# Crystals that contain copper: mean nearest-neighbour distance and density

For 8 crystals that contain copper I ran SevenNet-l3i5 calculations in SevenNet 0.13.0. The table shows the resulting mean nearest-neighbour distance and density.

```
crystal	mean nearest-neighbour distance (Å)	density (g/cm³)
CuPt3 (Cu3Au type)	2.7592	18.13
AlCuPtRu2 (I4mm)	2.5791	12.01
Ni3Cu2 (I4/mmm)	2.4914	9.06
In8NiCuAg2 (P422)	2.8256	8.12
GaInCuO4 (R3m)	1.9945	6.19
NbCu3SeS3 (R3m)	2.3527	4.39
ZnCuS2 (Pmc2_1)	2.2923	4.22
NaCuO (I4/mmm)	2.0228	3.66
```

In8NiCuAg2 has the largest mean nearest-neighbour distance in the table at 2.8256 Å, and GaInCuO4 has the smallest mean nearest-neighbour distance at 1.9945 Å. Crystals with a higher density mostly have a larger mean nearest-neighbour distance as well, though not in every case. I'd point to AlCuPtRu2 and In8NiCuAg2 as one exception. The density is 12.01 g/cm³ for AlCuPtRu2 and 8.12 g/cm³ for In8NiCuAg2, while the mean nearest-neighbour distance is 2.5791 Å for AlCuPtRu2 and 2.8256 Å for In8NiCuAg2, so the mean nearest-neighbour distance of AlCuPtRu2 is smaller despite its higher density. A further case is GaInCuO4 against ZnCuS2. Although GaInCuO4 has the higher density (6.19 g/cm³ vs. 4.22 g/cm³), the mean nearest-neighbour distance of GaInCuO4 is smaller than that of ZnCuS2, 1.9945 Å vs. 2.2923 Å.